# Crystals that contain nickel, calculated formation energy, density of states near the Fermi level, mean nearest-neighbour distance and density

The formation energy, density of states near the Fermi level, mean nearest-neighbour distance and density below were calculated for 7 crystals that contain nickel with PBE, using GPAW.

```
crystal	formation energy (eV/atom)	DOS within 0.2 eV of the Fermi level (states/eV per atom)	mean nearest-neighbour distance (Å)	density (g/cm³)
Na2NiO6 (R-3)	-0.652	0.444	1.6947	3.4
CrFeNi2 (P4mm)	0.024	1.023	2.4695	8.4
CoNiSi2As2 (R3m)	-0.155	0.457	2.3880	6.0
Ni2AgSn (F-43m)	0.101	0.628	2.6956	9.5
Co2NiIr (Pmm2)	0.014	1.062	2.5348	12.8
NiRu (P3m1)	0.142	1.533	2.5649	10.6
NiIrSi4 (P4/mmm)	-0.438	0.192	2.3926	6.9
```

- The highest formation energy belongs to NiRu (0.142 eV/atom), the lowest to Na2NiO6 (-0.652 eV/atom).
- As formation energy rises, mean nearest-neighbour distance mostly rises too.
- CrFeNi2 and Co2NiIr break the pattern. The formation energy of CrFeNi2 is higher (0.024 eV/atom against 0.014 eV/atom), but its mean nearest-neighbour distance is smaller (2.4695 Å against 2.5348 Å).